Density, mean nearest-neighbour distance and maximum atomic spin moment for crystals of space group Cmmm

Here we look at 7 crystals of space group Cmmm. Their density, mean nearest-neighbour distance and maximum atomic spin moment were calculated with PW91, using SIESTA, and are collected in the table. The mean atomic mass is not a result of the calculations. It follows directly from the chemical formula.

```
crystal,density (g/cm³),mean nearest-neighbour distance (Å),max. spin moment of an atom (μB),mean atomic mass (u)
Ni3Pt,12.5,2.58,0.8,92.8
Ni3Pd,9.8,2.56,0.7,70.6
FeNi3,8.7,2.48,2.8,58.0
MnNiCl4,3.5,2.42,4.4,42.6
VPF,3.7,2.15,2.2,33.6
NbRuO4,6.2,2.02,0.8,43.0
TaVO4,7.3,2.00,1.8,49.3
```

In this set, no crystal has a density above that of Ni3Pt (12.5 g/cm³), and none has one below that of MnNiCl4 (3.5 g/cm³). On the whole, a higher mean atomic mass goes with a higher density in this table.

Not every pair follows this. Although MnNiCl4 has a higher mean atomic mass than VPF (42.6 u against 33.6 u), its density is lower (3.5 g/cm³ against 3.7 g/cm³). The lower density of MnNiCl4 comes from its volume per atom of 20.232 Å³, against 14.965 Å³ for VPF. This holds even though its atoms are heavier on average. Splitting the table helps: the 4 crystals that contain nickel average 8.6 g/cm³ in density, while the others average 5.7 g/cm³. With PW91, calculated volumes usually come out a little too large, so the densities come out a little too low.